This table lists the density and band gap of 16 crystals of space group R-3, calculated with AM05 in SIESTA 5.4.2.

| crystal | density (g/cm³) | band gap (eV) |
|---|---|---|
| Li2NbBiS6 | 4.0 | 0.0 |
| Ti3NiS6 | 4.0 | 0.0 |
| YAlO3 | 4.8 | 4.8 |
| Sc2GaInO6 | 5.0 | 3.2 |
| CaSnO3 | 5.0 | 2.8 |
| AlCoO3 | 5.2 | 1.0 |
| LiBiF6 | 5.2 | 2.2 |
| Ge | 5.7 | 0.0 |
| CdTiO3 | 5.8 | 3.0 |
| Y2CdSiO6 | 5.9 | 3.5 |
| Li2TaSbO6 | 6.4 | 2.7 |
| Sn | 6.4 | 0.0 |
| CdGeO3 | 6.7 | 1.4 |
| LiTaO3 | 6.9 | 4.5 |
| La2AlBiO6 | 7.3 | 1.9 |
| Lu2CdSiO6 | 8.4 | 3.1 |

The density hardly tells Ge and CdTiO3 apart (5.7 g/cm³ against 5.8 g/cm³). The band gap does, with 0.0 eV against 3.0 eV. For this set, the density and the band gap look largely unrelated. For the 11 crystals that contain oxygen, the mean band gap comes to 2.9 eV. The remaining crystals average 0.4 eV.

Band gaps calculated with AM05 are usually smaller than measured ones. Keep in mind that these results say nothing about whether each crystal can be made. Some are known only from calculations.